Progress table: density, mean nearest-neighbour distance and formation energy of crystals that contain tantalum

So far I have finished 11 crystals that contain tantalum. The table shows their density, mean nearest-neighbour distance and formation energy, all calculated with PBE in Quantum ESPRESSO 7.5.

<table>
<tr><th>crystal</th><th>density (g/cm³)</th><th>mean nearest-neighbour distance (Å)</th><th>formation energy (eV/atom)</th></tr>
<tr><td>Ta3VP4 (Pmm2)</td><td>9.70</td><td>2.48</td><td>-0.8988</td></tr>
<tr><td>Ta3NbO8 (P2/m)</td><td>8.80</td><td>2.02</td><td>-2.5636</td></tr>
<tr><td>TaMo4 (Fmmm)</td><td>11.55</td><td>2.73</td><td>-0.0556</td></tr>
<tr><td>TaNbIrRu5 (Pmm2)</td><td>13.62</td><td>2.75</td><td>-0.2585</td></tr>
<tr><td>TaRuSe4 (P2_1/c)</td><td>8.33</td><td>2.52</td><td>-0.3096</td></tr>
<tr><td>Ta2Nb4C3N3 (Pm)</td><td>10.00</td><td>2.24</td><td>-0.7179</td></tr>
<tr><td>TaAl5 (R-3c)</td><td>5.35</td><td>2.75</td><td>-0.1953</td></tr>
<tr><td>TiTaNb4N6 (P3m1)</td><td>8.80</td><td>2.22</td><td>-1.2097</td></tr>
<tr><td>TaNb2N3 (P-62m)</td><td>10.55</td><td>2.21</td><td>-1.1218</td></tr>
<tr><td>TaCu (CsCl type)</td><td>13.41</td><td>2.70</td><td>0.1873</td></tr>
<tr><td>TaMoCN (P3m1)</td><td>11.67</td><td>2.20</td><td>-0.4448</td></tr>
</table>

Broadly, a crystal with a larger mean nearest-neighbour distance also has a higher formation energy in these results. The trend does not hold for TaNbIrRu5 and TaCu. Although the mean nearest-neighbour distance of TaNbIrRu5 is larger (2.75 Å compared with 2.70 Å), its formation energy of -0.2585 eV/atom is lower than the 0.1873 eV/atom of TaCu. Compared with measurement, PBE usually gives slightly larger volumes and hence slightly lower densities. Calculations of this kind do not show whether all of these crystals can be made, and some of them exist only on paper.